This table collects the mean nearest-neighbour distance and minimum direct gap of 11 films with (11-20) faces that contain carbon. Each value was calculated in GPAW 26.7.0 with PBE.

| crystal | crystal structure | film | mean nearest-neighbour distance (Å) | minimum direct gap (eV) |
|---|---|---|---|---|
| ZnGeSeC(11-20) | R3m | 3.5 Å | 2.02 | 1.8 |
| Li3LaSeC(11-20) | P3m1 | 10.1 Å | 2.32 | 1.2 |
| TiSiC2(11-20) | R3m | 9.6 Å | 1.90 | 0.9 |
| Al2TeC(11-20) | – | 7 Å, Te at the surface | 2.10 | 0.9 |
| SiC(11-20) | P-6m2 | 6.2 Å | 1.68 | 0.9 |
| Si3Ge4C(11-20) | P3m1 | 7.6 Å | 2.22 | 0.6 |
| Ge4SnC(11-20) | P3m1 | 3.9 Å | 2.25 | 0.6 |
| GePb2C(11-20) | R3m | 4.1 Å | 2.36 | 0.5 |
| Rb4AuIrC4(11-20) | P-3m1 | 11.0 Å | 2.11 | 0.5 |
| Ge3C(11-20) | P6_3mc | 3.7 Å | 2.03 | 0.4 |
| Si2GeSnC2(11-20) | P3m1 | 7.1 Å | 1.99 | 0.1 |

The minimum direct gap ranges from 0.1 eV for Si2GeSnC2(11-20) to 1.8 eV for ZnGeSeC(11-20). The values in the table reveal no clear connection between mean nearest-neighbour distance and minimum direct gap. ZnGeSeC(11-20) and Ge3C(11-20) have nearly the same mean nearest-neighbour distance, 2.02 Å and 2.03 Å, but clearly different values of minimum direct gap, 1.8 eV and 0.4 eV.